Using PBE in VASP, we computed the volumes per atom of 10 crystals that contain zirconium. The table summarizes these results. We list the mean atomic mass for reference. It derives from the formula, not from the calculations. Volumes from PBE are usually slightly larger than measured ones. The densities are correspondingly slightly low.

```
crystal              mean atomic mass (u)  volume per atom (Å³)
Zr3S (Cu3Au type)                    76.4                  19.2
ZrWS3 (Cmmm)                         74.2                  24.4
NaZr2 (cubic Laves)                  68.5                  26.4
Zr3S2 (C2/m)                         67.6                  19.4
ZrO (P-62m)                          53.6                  13.0
ZrH (Cccm)                           46.1                  13.1
ZrNb2B4 (Immm)                       45.8                  11.0
Sc3ZrF2 (P4mm)                       44.0                  18.2
Ca2ZrN2 (Immm)                       39.9                  17.5
ZrH5 (P6/mmm)                        16.0                   5.8
```

NaZr2 has the largest volume per atom in the table, at 26.4 Å³. ZrH5 has the smallest, at 5.8 Å³. In most cases, the crystals with a larger volume per atom also have a higher mean atomic mass. Sc3ZrF2 and ZrO form an exception. Sc3ZrF2 leads in volume per atom, with 18.2 Å³ against 13.0 Å³. Its mean atomic mass is lower nonetheless, with 44.0 u against 53.6 u. The 3 crystals that contain sulfur have a mean volume per atom of 21.0 Å³. The remaining crystals average 15.0 Å³.